Density and volume per atom for a set of crystals of three elements

The table below gives the density and volume per atom of 6 crystals of three elements, calculated with PW91 in Quantum ESPRESSO. The mean atomic mass is simply derived from the formula and is not a calculated result.

```
crystal  structure  mean atomic mass (u)  density (g/cm³)  volume per atom (Å³)
Li2AlRh      F-43m                  35.9            4.412                13.526
Ti3VSi4       Pmmm                  38.4            4.465                14.266
TiNbN2       P-3m1                  42.2            6.719                10.429
TiNb2N3      P-3m1                  45.9            7.336                10.400
ZrNb2N3      P-3m1                  53.2            7.877                11.211
HfNb2N3      P-3m1                  67.7           10.123                11.108
```

The density is highest for HfNb2N3 and lowest for Li2AlRh, at 10.123 g/cm³ and 4.412 g/cm³. If the crystals are ranked by density, the ranking by mean atomic mass turns out to be the same throughout. The series TiNb2N3 7.336 g/cm³, ZrNb2N3 7.877 g/cm³, HfNb2N3 10.123 g/cm³ varies a single element down its group, and the density grows with each step.

As a rule, PW91 overestimates volumes a little, so the densities it gives are slightly below the measured values.